Below, the maximum atomic spin moment and Young's modulus of 6 crystals of three elements are shown. These values were obtained from PBEsol calculations in the unnamed plane-wave code.

| crystal | structure | max. spin moment of an atom (μB) | Young's modulus (GPa) |
|---|---|---|---|
| NaMnP | P4/nmm | 1.323 | 84.23 |
| Al2Ni3Pt3 | Fmmm | 0.348 | 261.59 |
| Ni3SO6 | R3 | 1.562 | 193.53 |
| TiCrO3 | R3c | 1.927 | 183.26 |
| Fe2PdPt5 | I4/mmm | 3.264 | 242.54 |
| Cr2CdS4 | spinel | 2.658 | 86.60 |

Of all entries, the Young's modulus of Al2Ni3Pt3 is highest (261.59 GPa). That of NaMnP is lowest (84.23 GPa). Between maximum atomic spin moment and Young's modulus, no clear connection appears in this table.